# Computed formation energy and band gap for crystals that contain gallium

We calculated the formation energy and band gap of 13 crystals that contain gallium. The method was PBE. The calculations ran in Quantum ESPRESSO 7.5. The mean atomic mass is not a result of the calculations. It follows from the formula.

\begin{tabular}{lrrrr}
\hline
crystal & structure & formation energy (eV/atom) & band gap (eV) & mean atomic mass (u) \\
\hline
GaInO3 & Pna2\_1 & -1.63 & 1.45 & 46.5 \\
GaIn3O6 & R-3 & -1.59 & 1.16 & 51.0 \\
LiGaTeO & P3m1 & -0.78 & 0.00 & 55.1 \\
GaI3O9 & P6\_3 & -0.60 & 3.33 & 45.7 \\
V12GaSi3 & Fm-3 & -0.39 & 0.00 & 47.8 \\
AlGaIn3N5 & Cm & -0.26 & 0.32 & 51.1 \\
AlGaSbP & Pm & -0.26 & 0.00 & 62.4 \\
Ga3In4As7 & R3m & -0.26 & 0.00 & 85.2 \\
AlGa4Sb5 & I-4m2 & -0.16 & 0.00 & 91.5 \\
GaAlSb2 & Pmc2\_1 & -0.15 & 0.35 & 85.1 \\
Al2Ga3In3Sb8 & P3m1 & -0.12 & 0.00 & 98.9 \\
Ga5Bi2Sb3 & R3m & -0.09 & 0.00 & 113.2 \\
ZnGaHgP2 & P2/m & 0.10 & 0.00 & 79.5 \\
\hline
\end{tabular}

As a rule, a higher formation energy goes with a higher mean atomic mass in this table. Not every pair follows the trend. For ZnGaHgP2, the formation energy is 0.10 eV/atom and the mean atomic mass is 79.5 u. For AlGa4Sb5, they are -0.16 eV/atom and 91.5 u. So ZnGaHgP2 has the higher formation energy but the lower mean atomic mass. The formation energy ranges from -1.63 eV/atom for GaInO3 to 0.10 eV/atom for ZnGaHgP2. Group the crystals by whether they contain oxygen. There are 4 that do, with a mean formation energy of -1.15 eV/atom. The others have a mean formation energy of -0.18 eV/atom.